The following values of maximum gap near the Fermi level and defect formation energy were obtained from PBEsol calculations in Quantum ESPRESSO for 16 point defects in crystals that contain oxygen.

```
crystal     crystal structure                                      defect  max. gap near the Fermi level (eV)  defect formation energy (eV)
MgZnO2                   P3m1   O vacancy (site 5 of 6), cell of 35 atoms                                 0.9                          5.38
AlGaCu2O4               P-3m1         Ga-on-Cu antisite, cell of 32 atoms                                 0.7                          0.26
HfTiO4                 P2_1/m            F interstitial, cell of 25 atoms                                 3.4                         -0.71
MgZn2O3                  P3m1            O interstitial, cell of 37 atoms                                 1.3                          1.36
K2SnO3                   Pnma  O vacancy (next to 1 Sn), cell of 23 atoms                                 1.7                          2.73
AlGaO3                    R3c         Ga-on-Al antisite, cell of 40 atoms                                 3.8                          3.03
Li2SiO3                Cmc2_1                Si vacancy, cell of 35 atoms                                 4.1                         11.37
Mg5ZnO6                    Cm   O vacancy (site 5 of 6), cell of 35 atoms                                 1.5                          6.35
SrSiO3       cubic perovskite                Sr vacancy, cell of 39 atoms                                 3.0                          8.28
YNbO4                    P2_1   O vacancy (site 4 of 4), cell of 23 atoms                                 2.2                          5.28
SrTiO3                 I4/mcm   O vacancy (6-fold site), cell of 39 atoms                                 2.2                          5.33
CsBe2BO3F2                R32           Cs interstitial, cell of 37 atoms                                 4.3                          2.57
SrCaTi2O6               I-42m                Sr vacancy, cell of 39 atoms                                 2.2                          9.16
ZrHfO4                 P2_1/m            H interstitial, cell of 25 atoms                                 3.9                          2.72
Ga3InO6                    Cm   O vacancy (site 6 of 6), cell of 29 atoms                                 1.9                          4.39
LaTaO4                 Cmc2_1            H interstitial, cell of 25 atoms                                 3.3                          1.23
```

The largest maximum gap near the Fermi level in the table belongs to the Cs interstitial in CsBe2BO3F2, at 4.3 eV, and the smallest to the Ga-on-Cu antisite in AlGaCu2O4, at 0.7 eV. There is no clear tendency linking the maximum gap near the Fermi level to the defect formation energy here. The defects are neutral, and their energies refer to atoms exchanged with the pure elements.